Computed values of distance to the site's neighbours, change in volume per atom and substitution energy for zirconium-doped crystals

Calculated values of distance to the site's neighbours, change in volume per atom and substitution energy are given below for 15 zirconium-doped crystals. All were obtained with SevenNet-l3i5 using SevenNet.

| crystal | crystal structure | defect | mean distance to neighbours (Å) | change in volume (%) | substitution energy (eV) |
|---|---|---|---|---|---|
| LaAlO3 | R-3c | Zr-doped, cell of 40 atoms | 2.63 | -1.27 | 2.9 |
| SrAg2 | Imma | Zr-doped, cell of 24 atoms | 3.50 | -3.58 | 2.1 |
| Sc2AlGaO6 | R3 | Zr-doped, cell of 40 atoms | 2.14 | 0.63 | 1.3 |
| YSb | zinc blende | Zr-doped, cell of 32 atoms | 2.76 | -4.82 | 0.7 |
| HfO2 | P4_2/nmc | Zr-doped, cell of 24 atoms | 2.10 | 0.59 | 0.6 |
| TiNbB2 | Amm2 | Zr-doped, cell of 28 atoms | 2.47 | 1.21 | 0.4 |
| TiTa2C3 | I4/mmm | Zr-doped, cell of 30 atoms | 2.29 | 1.59 | 0.3 |
| LiTiO2 | I4_1/amd | Zr-doped, cell of 32 atoms | 2.13 | 3.39 | 0.2 |
| HfTi2NbN4 | P3m1 | Zr-doped, cell of 32 atoms | 2.24 | 1.65 | 0.1 |
| HfTi7Si8 | Pm | Zr-doped, cell of 32 atoms | 2.71 | 1.40 | 0.0 |
| ScTaB4 | Pmmm | Zr-doped, cell of 24 atoms | 2.50 | 0.59 | 0.0 |
| SrTiO3 | cubic perovskite | Zr-doped, cell of 35 atoms | 2.08 | 2.94 | -0.1 |
| Hf2Ge | I4/mcm | Zr-doped, cell of 24 atoms | 3.22 | 0.24 | -0.1 |
| Ba2SrTi3O9 | P4mm | Zr-doped, cell of 30 atoms | 2.10 | 2.84 | -0.6 |
| HfNbCN | R3m | Zr-doped, cell of 28 atoms | 2.29 | 0.81 | -1.1 |

Crystals with a larger distance to the site's neighbours tend to have a smaller change in volume per atom. An exception is formed by Zr-doped TiTa2C3 and Zr-doped HfO2: the distance to the site's neighbours of Zr-doped TiTa2C3 (2.29 Å) is larger than that of Zr-doped HfO2 (2.10 Å), yet its change in volume per atom (1.59 %) is larger than that of Zr-doped HfO2 (0.59 %). A close match in the distance to the site's neighbours is found between Zr-doped YSb and Zr-doped HfTi7Si8 (2.76 Å and 2.71 Å). Their changes in volume per atom, -4.82 % and 1.40 %, are clearly apart.

For the defect energies, neutral defects and exchange of atoms with the pure elements are assumed.